Listed are 10 crystals of four elements with their maximum zone-centre phonon frequency without LO shift, minimum direct gap and bulk modulus, all computed at the PBEsol level in GPAW.

| crystal | max. phonon at Γ, no LO shift (cm⁻¹) | minimum direct gap (eV) | bulk modulus (GPa) |
|---|---|---|---|
| ZnGeCS (Pmm2) | 719.8 | 0.8 | 112.0 |
| B4Sb2AsP (I-42m) | 701.2 | 0.7 | 126.6 |
| YAl2InN4 (P2/m) | 643.6 | 1.5 | 206.3 |
| KY2AgO4 (C2/m) | 490.4 | 2.5 | 97.4 |
| Mg2AlCuSe4 (I-42m) | 344.3 | 1.4 | 58.3 |
| GaInSeS (Pmn2_1) | 316.3 | 1.3 | 36.3 |
| CsCuICl (P4/mmm) | 282.3 | 0.4 | 15.2 |
| Rb2ScInSe4 (I-42m) | 270.1 | 2.3 | 22.9 |
| SrCdSbF (P4/nmm) | 234.1 | 0.7 | 47.6 |
| Rb2CaHfSe4 (C2/m) | 220.4 | 1.0 | 39.0 |

The bulk modulus is highest for YAl2InN4 and lowest for CsCuICl, at 206.3 GPa and 15.2 GPa. The bulk modulus mostly follows the maximum zone-centre phonon frequency without LO shift, being higher in crystals whose maximum zone-centre phonon frequency without LO shift is higher.

The tendency fails for CsCuICl compared with Rb2CaHfSe4: maximum zone-centre phonon frequency without LO shift 282.3 cm⁻¹ against 220.4 cm⁻¹, yet bulk modulus 15.2 GPa against 39.0 GPa, so its bulk modulus is lower despite its higher maximum zone-centre phonon frequency without LO shift. The bulk modulus averages 39.1 GPa among the 4 crystals that contain selenium and 100.9 GPa among the others.